Crystals that contain aluminium compared by minimum direct gaps

Below are minimum direct gaps of 13 crystals that contain aluminium, calculated with rSCAN using Quantum ESPRESSO. Geometries come from an earlier relaxation with r2SCAN. Mean atomic mass comes straight from the formula, not from the calculations. Some of these crystals exist only on paper, and calculations of this kind can't show which of them can be made.

```
crystal	structure	mean atomic mass (u)	minimum direct gap (eV)
AlBN2	P3m1	16.5	4.8
Al5BN6	P3m1	19.1	4.5
CaTiAl2O6	R32	23.8	2.6
Sc4AlN5	I4/m	27.7	1.6
CaZrAl2O6	R32	28.1	4.2
YScAl2N4	Cm	30.5	2.2
LiZr2AlO6	Pmm2	31.2	2.9
YAlO3	cubic perovskite	32.8	4.0
YAlO3	P6_3/mmc	32.8	4.6
LaScAl2O6	Imm2	33.4	4.3
KZr2AlO6	Pmmm	34.5	2.8
LaAlO3	I4/mcm	42.8	4.0
La2ScAlO6	I4/m	44.6	3.9
```

The minimum direct gap says little about the mean atomic mass here. The minimum direct gap ranges from 1.6 eV for Sc4AlN5 to 4.8 eV for AlBN2.